Survey of densities of states near the Fermi level in crystals that contain titanium

For 12 crystals that contain titanium, the densities of states near the Fermi level were calculated with rSCAN in VASP 6.6.1. The results follow. The geometries come from an earlier relaxation with PBEsol. Unlike the other columns, the mean atomic mass requires no calculation, only the formula.

| crystal | structure | mean atomic mass (u) | DOS within 0.2 eV of the Fermi level (states/eV per atom) |
|---|---|---|---|
| YTiGe | P4/nmm | 69.80 | 0.931 |
| Ti2AlSn | P6_3/mmc | 60.36 | 0.829 |
| Ti2SnP | P6_3/mmc | 61.35 | 0.783 |
| Ti3Ir3Si2Ge | P-6 | 94.34 | 0.646 |
| TiCoNi2Si4 | Pm | 42.07 | 0.507 |
| ZrTiVN3 | P3m1 | 38.68 | 0.483 |
| La2ScTiO6 | Fm-3m | 46.66 | 0.446 |
| ZrTi3Si4 | Pmm2 | 43.40 | 0.441 |
| TiMoSi2 | Pmm2 | 50.00 | 0.424 |
| Zr2Ti2CrN5 | Immm | 40.02 | 0.341 |
| TiMoSi4 | F222 | 42.69 | 0.317 |
| TiFeO3 | R3c | 30.34 | 0.142 |

No crystal in the table exceeds the density of states near the Fermi level of YTiGe, which is 0.931 states/eV per atom. None falls below that of TiFeO3, which is 0.142 states/eV per atom. A higher mean atomic mass generally goes with a higher density of states near the Fermi level.

The trend does not hold for TiMoSi2 against TiCoNi2Si4. Although TiMoSi2 has a higher mean atomic mass, 50.00 u compared with 42.07 u, its density of states near the Fermi level of 0.424 states/eV per atom is lower than the 0.507 states/eV per atom of TiCoNi2Si4. TiMoSi4 and ZrTiVN3 form a further exception. Although TiMoSi4 has a higher mean atomic mass (42.69 u, compared with 38.68 u for ZrTiVN3), its density of states near the Fermi level is lower: 0.317 states/eV per atom, compared with 0.483 states/eV per atom.

Not all of these crystals need be attainable in practice. Calculations of this type cannot decide that, and some exist only on paper.